### Calculated maximum gap near the Fermi level and maximum shift of a host atom for gallium vacancies

For 7 gallium vacancies, the maximum gap near the Fermi level and maximum shift of a host atom were calculated with r2SCAN+D3(BJ)-ATM using the unnamed code, and the results are given below.

| crystal | crystal structure | defect | max. gap near the Fermi level (eV) | max. shift of a host atom (Å) |
|---|---|---|---|---|
| Ga2AsP | Pm | Ga vacancy (site 6 of 6), cell of 23 atoms | 1.379 | 0.135 |
| GaCuO2 | R-3m | Ga vacancy, cell of 27 atoms | 1.498 | 0.195 |
| ScGaCu2O4 | P-3m1 | Ga vacancy, cell of 31 atoms | 1.795 | 0.223 |
| ScGa2N3 | P6_3mc | Ga vacancy (site 1 of 2), cell of 47 atoms | 1.015 | 0.228 |
| Al2Ga2SnO8 | C2/m | Ga vacancy, cell of 38 atoms | 2.568 | 0.306 |
| Ga2Ag2Te3S | C2 | Ga vacancy, cell of 31 atoms | 0.950 | 0.338 |
| Ga4In2SeS5 | – | Ga vacancy (site 3 of 4), sheet, cell of 35 atoms | 1.527 | 1.145 |

At 1.145 Å, the Ga vacancy in Ga4In2SeS5 showed the largest maximum shift of a host atom of the table. The Ga vacancy in Ga2AsP showed the smallest maximum shift of a host atom, at 0.135 Å. Comparing maximum shift of a host atom with maximum gap near the Fermi level for these crystals gave no clear tendency in either direction.